## Calculated maximum gap near the Fermi level and defect formation energy for point defects in crystals that contain nitrogen

This table collects calculated maximum gap near the Fermi level and defect formation energy for 9 point defects in crystals that contain nitrogen. The method throughout is PBEsol, and the program is Quantum ESPRESSO 7.5.

```
crystal     crystal structure                                               defect  max. gap near the Fermi level (eV)  defect formation energy (eV)
AlGa4In3N8                 Pm                    In interstitial, cell of 33 atoms                                0.83                          6.31
AlGa2N3                  Imm2                  Al-on-Ga antisite, cell of 30 atoms                                2.54                         −1.74
Y2Sc3N5                  C2/m     N-on-Sc antisite (site 2 of 2), cell of 30 atoms                                0.22                          8.76
Hf3N4                   I-43d                    Li interstitial, cell of 29 atoms                                1.03                          3.97
GaInN2                    R3m  N vacancy (next to 1 Ga and 3 In), cell of 27 atoms                                1.38                          1.45
Ge3N4                    P31c                     N interstitial, cell of 29 atoms                                0.68                          3.93
GaAl3N4                 P-43m                  Ga-on-Al antisite, cell of 32 atoms                                3.27                          1.77
Sc5InN6                  Cmmm           Sc vacancy (site 1 of 3), cell of 23 atoms                                0.77                          9.40
AlGa5N6                    Cm    Al-on-Ga antisite (site 3 of 5), cell of 24 atoms                                2.33                         −1.74
```

Of the crystals listed, 5 contain gallium. Their mean defect formation energy is 1.21 eV, while that of the others is 6.52 eV. Broadly, the maximum gap near the Fermi level moves against the defect formation energy: a higher defect formation energy mostly goes with a smaller maximum gap near the Fermi level. Compare the In interstitial in AlGa4In3N8 with the N interstitial in Ge3N4: the defect formation energy of the In interstitial in AlGa4In3N8 is higher (6.31 eV against 3.93 eV), while its maximum gap near the Fermi level is larger (0.83 eV against 0.68 eV). This runs against the tendency. Another case that does not follow the tendency involves the Ga-on-Al antisite in GaAl3N4 and the Al-on-Ga antisite in AlGa5N6. With 1.77 eV, the defect formation energy of the Ga-on-Al antisite in GaAl3N4 is higher than the −1.74 eV of the Al-on-Ga antisite in AlGa5N6, while the maximum gap near the Fermi level of the Ga-on-Al antisite in GaAl3N4 is larger, 3.27 eV against 2.33 eV. All defects considered here carry no charge. Their energies refer to atoms exchanged with the pure elements.